Here are the band gaps I calculated for 8 crystals of the CdI2 type, using LDA as implemented in FLEUR. The geometries come from an earlier relaxation with PBE+D3(BJ), not from these calculations. The mean atomic mass is listed only for reference, since it follows from the formula rather than from the calculations.

\begin{tabular}{lrr}
\hline
crystal & band gap (eV) & mean atomic mass (u) \\
\hline
PdTe2 & 0.000 & 121 \\
VTe2 & 0.000 & 102 \\
SiTe2 & 0.000 & 94 \\
SnSe2 & 0.193 & 92 \\
SiS2 & 1.188 & 31 \\
MgI2 & 3.336 & 93 \\
MgBr2 & 4.038 & 61 \\
MgCl2 & 5.176 & 32 \\
\hline
\end{tabular}

Take MgCl2 5.176 eV, MgBr2 4.038 eV, MgI2 3.336 eV, where one element moves down its group and the rest stay the same. The band gap goes down at every step. The mean atomic mass and the band gap broadly run against each other here, so that a higher mean atomic mass usually comes with a smaller band gap. MgBr2 and SiS2 go against the trend. With a mean atomic mass of 61 u, MgBr2 lies above SiS2 at 31 u, while its band gap is larger, at 4.038 eV against 1.188 eV. With a mean atomic mass of 94 u, SiTe2 is almost level with MgI2 at 93 u, but the band gap is 0.000 eV for SiTe2 and 3.336 eV for MgI2. The 3 crystals that contain magnesium have a mean band gap of 4.183 eV, while the others average 0.276 eV.

With LDA, calculated band gaps usually come out smaller than measured values.